This table gathers 7 crystals of space group R-3c and gives the volume per atom and density of each, as PBE predicts them in the unnamed code.

| crystal | volume per atom (Å³) | density (g/cm³) |
|---|---|---|
| LiNbO3 | 10.86 | 4.52 |
| Cu | 12.45 | 8.48 |
| InRu3 | 15.86 | 10.94 |
| Pb2Cl3 | 28.69 | 6.03 |
| Al3Te2 | 29.19 | 3.83 |
| Al2Cl3 | 33.08 | 1.61 |
| Sr3Si2 | 38.77 | 2.73 |

Between Al2Cl3, at 1.61 g/cm³, and InRu3, at 10.94 g/cm³, lie the densities of all the other crystals. Where the volume per atom is larger, the density tends to be lower. With a volume per atom of 15.86 Å³, InRu3 outranks LiNbO3 at 10.86 Å³. Its density, however, comes out higher: 10.94 g/cm³ for InRu3 against 4.52 g/cm³ for LiNbO3. Heavier atoms make up for the extra space. The atoms of InRu3 average 104.5 u, those of LiNbO3 only 29.6 u, so InRu3 ends up denser even with the larger volume per atom, because density is mean atomic mass over volume per atom.